## Calculated band gap and electron affinity of films with (110) faces

Here are 10 films with (110) faces with their band gap and electron affinity. Every value comes from a vdW-DF-cx calculation run in SIESTA.

<table>
<tr><th>crystal</th><th>crystal structure</th><th>film</th><th>band gap (eV)</th><th>electron affinity (eV)</th></tr>
<tr><td>Si(110)</td><td>diamond</td><td>5.8 Å, H-capped</td><td>1.515</td><td>3.4</td></tr>
<tr><td>SiGe(110)</td><td>zinc blende</td><td>3.9 Å, H-capped</td><td>2.268</td><td>2.7</td></tr>
<tr><td>CaTe(110)</td><td>–</td><td>9 Å, Ca at the surface</td><td>1.804</td><td>2.4</td></tr>
<tr><td>Cu2Ag3Cl5(110)</td><td>–</td><td>10 Å, Cu at the surface</td><td>0.754</td><td>4.9</td></tr>
<tr><td>ZnSnP2(110)</td><td>I-42d</td><td>6.0 Å</td><td>0.182</td><td>4.9</td></tr>
<tr><td>AgCl(110)</td><td>–</td><td>10 Å, Ag at the surface</td><td>0.991</td><td>4.4</td></tr>
<tr><td>CaMgTe2(110)</td><td>–</td><td>9 Å, Mg at the surface</td><td>0.868</td><td>4.0</td></tr>
<tr><td>GaBi(110)</td><td>zinc blende</td><td>4.5 Å</td><td>0.662</td><td>3.6</td></tr>
<tr><td>LiAlF4(110)</td><td>P-43m</td><td>8.8 Å</td><td>6.560</td><td>2.9</td></tr>
<tr><td>Li2O(110)</td><td>antifluorite</td><td>13.1 Å</td><td>3.617</td><td>1.1</td></tr>
</table>

The band gap generally moves against the electron affinity. Crystals with a larger electron affinity mostly show a smaller band gap, even if not all of them do. AgCl(110) and GaBi(110) go against this trend. AgCl(110) has the larger electron affinity (4.4 eV against 3.6 eV), yet its band gap is larger, at 0.991 eV against 0.662 eV. Likewise, LiAlF4(110) has a larger electron affinity than CaTe(110) (2.9 eV and 2.4 eV respectively), yet its band gap is larger: 6.560 eV, compared with 1.804 eV for CaTe(110).